### Band gaps of crystals that contain oxygen

Calculations with SCAN in VASP 6.6.1 yielded the band gaps of 11 crystals that contain oxygen, which are listed below. The structures entering these calculations had been optimized with r2SCAN. The mean atomic mass is not a calculated quantity but follows directly from the chemical formula.

```
crystal,structure,mean atomic mass (u),band gap (eV)
Li2TaNbO6,R3,38.4,4.0
K3NaCr2O8,P-3m1,26.6,3.1
Lu2TaNbO8,Immm,62.6,2.7
LaHfNO2,Imma,72.7,2.6
Ba3Mn2O8,R-3m,50.0,1.9
TiSi3O8,P2/m,21.7,1.6
LaTi2BiO6,R32,54.0,0.0
Ti2TaNbO8,Pmmm,41.5,0.0
La2TiRuO6,P4/mmm,52.3,0.0
Ba2SnPbO6,P4/mmm,69.7,0.0
InCuGe2O6,R3,42.0,0.0
```

Within this set, the mean atomic mass does not vary in any consistent way with the band gap. For the 4 crystals that contain titanium, the mean band gap amounts to 0.4 eV. The remaining crystals average 2.0 eV.